# Crystals that contain strontium compared by minimum optical phonon frequency and mean nearest-neighbour distance

Here you will find 7 crystals that contain strontium, each with its minimum optical phonon frequency and mean nearest-neighbour distance as calculated in UPET at the PET-MAD-S 1.6 level.

```
crystal,min. optical phonon at Γ (cm⁻¹),mean nearest-neighbour distance (Å)
Sr2VInO6 (P4/mmm),-426,2.0930
SrCa3Zn2P4 (Amm2),65,2.4714
SrCd4Ir (Pmma),31,2.8097
SrCd2As2 (P-3m1),62,2.8172
Sr2AgPt (R3m),66,2.9611
Sr3GeSe4 (Pm-3m),-152,3.0759
BaSrSn6 (Fm-3m),-82,3.4770
```

Knowing the minimum optical phonon frequency of a crystal in this table tells you little about its mean nearest-neighbour distance. Looking at the minimum optical phonon frequency, Sr2VInO6 is at the low end of the table with -426 cm⁻¹ and Sr2AgPt at the high end with 66 cm⁻¹. Negative entries in the phonon table are how imaginary frequencies are written here. Where one appears, the structure is not stable as given.